Computed elastic constant C44 and density of selected crystals of three elements

The data set contains 20 crystals of three elements. For each, the elastic constant C44 and density were calculated with PBEsol, using the unnamed plane-wave code.

```
crystal    structure  C44 (GPa)  density (g/cm³)
BaMnF6         Fm-3m        5.1             3.07
Cd2PCl           R3m        5.7             4.44
Cs5RbBr6       P-3m1        9.9             3.75
HfTiO4          P6_3       13.9             2.99
BeTeO4           I-4       16.8             3.71
RbBiTe2     P6_3/mmc       17.2             6.05
ZrSiC2        P6_3mc       17.8             4.52
TaNbSe8         P422       26.8             6.82
LiMgSb        P4/nmm       32.3             4.01
CoPtCl6          R-3       34.7             4.87
MgZn2O3         P3m1       40.0             4.76
Pb2TeSe         R-3m       46.4             8.37
CaFeO2        P4/mmm       61.6             4.73
AlCu2Ag        F-43m       80.8             8.08
ZnAgPt2       P4/mmm       82.5            15.66
LaRu3B2       P6/mmm      102.8             9.65
Ta2Al3Pt    P6_3/mmc      111.6            11.58
Ti2Co3Pt3       R-3m      113.0            13.51
AlNiCu          I4mm      117.8             7.06
Ti2TaSi2      P4/mbm      132.9             7.40
```

Of the crystals listed, Ti2TaSi2 has the highest elastic constant C44 (132.9 GPa) and BaMnF6 the lowest (5.1 GPa). Crystals with a higher elastic constant C44 tend to have a higher density as well, although the relation is not strict.

Ti2TaSi2 and ZnAgPt2 run against the tendency: with an elastic constant C44 of 132.9 GPa against 82.5 GPa, Ti2TaSi2 has the higher elastic constant C44, whereas its density, 7.40 g/cm³ against 15.66 g/cm³, is lower. Of the crystals listed, 3 contain aluminium. Their mean elastic constant C44 is 103.4 GPa, against 44.7 GPa for the remainder.